**Single layers that contain sulfur: band gap, ionisation energy and electron affinity**

The following table collects calculated band gap, ionisation energy and electron affinity for 10 single layers that contain sulfur. We obtain them with optB88-vdW in CP2K. We use crystal structures that PBE+D3(BJ) relaxed beforehand.

| crystal | band gap (eV) | ionisation energy (eV) | electron affinity (eV) |
|---|---|---|---|
| HfTiS4 | 0.4 | 6.4 | 5.953 |
| TiSn2S6 | 0.6 | 6.7 | 6.116 |
| Hf2Se3S | 0.7 | 5.9 | 5.246 |
| BiSbS3 | 0.9 | 6.4 | 5.448 |
| Hf3SeS5 | 1.1 | 6.4 | 5.286 |
| ZrHfSn2S8 | 1.3 | 6.8 | 5.515 |
| PtSn2Se2S4 | 1.5 | 6.5 | 5.000 |
| In3Se2S | 1.6 | 6.3 | 4.744 |
| InS | 1.8 | 6.7 | 4.935 |
| PtS2 | 1.8 | 6.5 | 4.710 |

The electron affinity ranges from 4.710 eV for PtS2 to 6.116 eV for TiSn2S6. When we move to crystals whose electron affinity is larger, the band gap mostly becomes smaller. The tendency does not hold for ZrHfSn2S8 and Hf2Se3S. Although ZrHfSn2S8 has a larger electron affinity (5.515 eV against 5.246 eV), its band gap is larger than that of Hf2Se3S (1.3 eV against 0.7 eV).